Calculated Young's modulus, formation energy and elastic constant C33, crystals that contain oxygen

Runs in VASP 6.6.1 with PBEsol gave the Young's modulus, formation energy and elastic constant C33 of the 10 crystals that contain oxygen listed in the table.

```json
[
  {"crystal": "Ca2ZrTiO6", "structure": "P4mm", "Young's modulus (GPa)": 104.55, "formation energy (eV/atom)": -3.258, "C33 (GPa)": 98.40},
  {"crystal": "MgCdO2", "structure": "P-4m2", "Young's modulus (GPa)": 79.17, "formation energy (eV/atom)": -1.841, "C33 (GPa)": 134.54},
  {"crystal": "BaPdO2", "structure": "P4/mmm", "Young's modulus (GPa)": 152.67, "formation energy (eV/atom)": -1.622, "C33 (GPa)": 142.27},
  {"crystal": "Al2CO", "structure": "P-4m2", "Young's modulus (GPa)": 230.77, "formation energy (eV/atom)": -1.275, "C33 (GPa)": 160.19},
  {"crystal": "Y2SO2", "structure": "P-3m1", "Young's modulus (GPa)": 177.11, "formation energy (eV/atom)": -3.319, "C33 (GPa)": 208.70},
  {"crystal": "GaIn3Cd2O8", "structure": "R-3m", "Young's modulus (GPa)": 129.72, "formation energy (eV/atom)": -1.571, "C33 (GPa)": 219.68},
  {"crystal": "Cd2SiGeO6", "structure": "R3", "Young's modulus (GPa)": 163.64, "formation energy (eV/atom)": -1.826, "C33 (GPa)": 247.24},
  {"crystal": "KYSn2O6", "structure": "P4/mmm", "Young's modulus (GPa)": 224.85, "formation energy (eV/atom)": -2.146, "C33 (GPa)": 322.70},
  {"crystal": "Mg2HfTiO6", "structure": "P4/mmm", "Young's modulus (GPa)": 220.54, "formation energy (eV/atom)": -2.654, "C33 (GPa)": 371.45},
  {"crystal": "W3MoO12", "structure": "P4/mmm", "Young's modulus (GPa)": 324.90, "formation energy (eV/atom)": -2.128, "C33 (GPa)": 631.25}
]
```

Crystals with a higher Young's modulus mostly had a higher elastic constant C33 as well. Against this tendency, the elastic constant C33 of Al2CO (160.19 GPa) was lower than that of Cd2SiGeO6 (247.24 GPa), even though Al2CO had the higher Young's modulus (230.77 GPa against 163.64 GPa).